### Results for crystals of space group C2/m: minimum direct gaps

This section turns to 6 crystals of space group C2/m, whose minimum direct gaps were computed with RPBE as implemented in GPAW and are listed in the table that follows. The calculations start from crystal structures that had already been relaxed with PBE+D3(BJ). The mean atomic mass listed in the table is not a result of the calculations but follows directly from the chemical formula.

```
crystal    minimum direct gap (eV)  mean atomic mass (u)
CdHgCl4                        2.8                  75.8
Zr2Hf3S10                      0.9                  69.2
HfSeS                          0.5                  96.5
WTeS                           1.1                 114.5
CdHgI4                         1.4                 136.8
CdHgBr4                        2.3                 105.4
```

No clear relation between the minimum direct gap and the mean atomic mass emerges from these results. A steady decline in the minimum direct gap is found along CdHgCl4 2.8 eV, CdHgBr4 2.3 eV, CdHgI4 1.4 eV, where one element is exchanged for the next one down its group.